For 14 silicon vacancies, we collect here the outward shift of the neighbours and maximum shift of a host atom as obtained from Tersoff calculations carried out in LAMMPS 22 Jul 2025.

| crystal | crystal structure | defect | mean outward shift of neighbours (Å) | max. shift of a host atom (Å) |
|---|---|---|---|---|
| Si7Ge | R3m | Si vacancy (site 3 of 7), cell of 31 atoms | 0.1 | 0.23 |
| Si7Ge5 | P3m1 | Si vacancy (site 6 of 7), cell of 35 atoms | −0.6 | 2.46 |
| SiGe | zinc blende | Si vacancy, cell of 53 atoms | 0.1 | 0.14 |
| Si3C | Imm2 | Si vacancy (site 2 of 3), cell of 39 atoms | 0.3 | 0.37 |
| Si3Ge2 | Imm2 | Si vacancy (site 5 of 6), cell of 29 atoms | 0.1 | 0.14 |
| Si7Ge3 | Cm | Si vacancy (site 1 of 7), cell of 29 atoms | −0.4 | 1.15 |
| Si3Ge | P3m1 | Si vacancy (site 6 of 12), cell of 47 atoms | 0.3 | 0.29 |
| SiGe2 | Pmn2_1 | Si vacancy (site 1 of 2), cell of 23 atoms | 0.2 | 0.18 |
| Si5Ge | Cmc2_1 | Si vacancy (site 2 of 5), cell of 35 atoms | 0.3 | 0.39 |
| Si4Ge3 | R3m | Si vacancy (site 5 of 8), cell of 41 atoms | −0.5 | 1.14 |
| SiO2 | Ima2 | Si vacancy, cell of 35 atoms | 0.0 | 0.20 |
| Si5Ge3 | P3m1 | Si vacancy (site 3 of 5), cell of 31 atoms | 0.1 | 0.24 |
| SiC | P6_3mc | Si vacancy (site 2 of 2), +4.5% biaxial strain in the (0001) plane, cell of 31 atoms | 0.1 | 0.10 |
| Si7C | P-4m2 | Si vacancy (site 1 of 4), cell of 31 atoms | 0.1 | 0.10 |

There is no evident connection here between the outward shift of the neighbours and the maximum shift of a host atom.